This table holds mean nearest-neighbour distance, density of states near the Fermi level and work function of 11 films that contain tantalum. Each value is a PBEsol result from the unnamed code.

| crystal | crystal structure | film | mean nearest-neighbour distance (Å) | DOS within 0.2 eV of the Fermi level (states/eV per atom) | work function (eV) |
|---|---|---|---|---|---|
| TaCo3(111) | Cu3Au type | 8.3 Å | 2.4736 | 1.579 | 5.000 |
| TaMo3N4(10-10) | P-3m1 | 12.3 Å | 2.1267 | 0.464 | 4.719 |
| TiTaCN(11-20) | R3m | 7.7 Å | 2.0667 | 0.435 | 3.684 |
| ZrTa2Si3C6(11-20) | – | 10 Å, Zr at the surface | 1.9177 | 0.318 | 3.065 |
| TaMo2(100) | Fmmm | 9.5 Å | 2.6345 | 1.033 | 4.036 |
| Hf4Ta6C5(11-20) | – | 8 Å, Hf at the surface | 2.1366 | 0.881 | 3.279 |
| Ta8W(100) | I4/mmm | 4.9 Å | 2.6972 | 0.694 | 3.817 |
| TaPd8(100) | I4/mmm | 16.5 Å | 2.6923 | 0.912 | 4.816 |
| Ta8Au(110) | I4/mmm | 13.6 Å | 2.7973 | 0.960 | 4.879 |
| Ta2BP(11-20) | R-3m | 8.3 Å | 2.2691 | 0.562 | 4.479 |
| Ta2AsP(11-20) | – | 10 Å, As at the surface | 2.5032 | 0.555 | 4.282 |

Sorting by mean nearest-neighbour distance brings out a trend. A larger mean nearest-neighbour distance generally means a higher density of states near the Fermi level. Ta8W(100) and TaCo3(111) go against this. Ta8W(100) has the larger mean nearest-neighbour distance (2.6972 Å against 2.4736 Å), yet its density of states near the Fermi level is lower: 0.694 states/eV per atom against 1.579 states/eV per atom. Also against the tendency: Ta2AsP(11-20) has a larger mean nearest-neighbour distance than Hf4Ta6C5(11-20) (2.5032 Å and 2.1366 Å), while its density of states near the Fermi level is lower (0.555 states/eV per atom and 0.881 states/eV per atom). Of all entries, Ta8Au(110) shows the largest mean nearest-neighbour distance (2.7973 Å) and ZrTa2Si3C6(11-20) the smallest (1.9177 Å).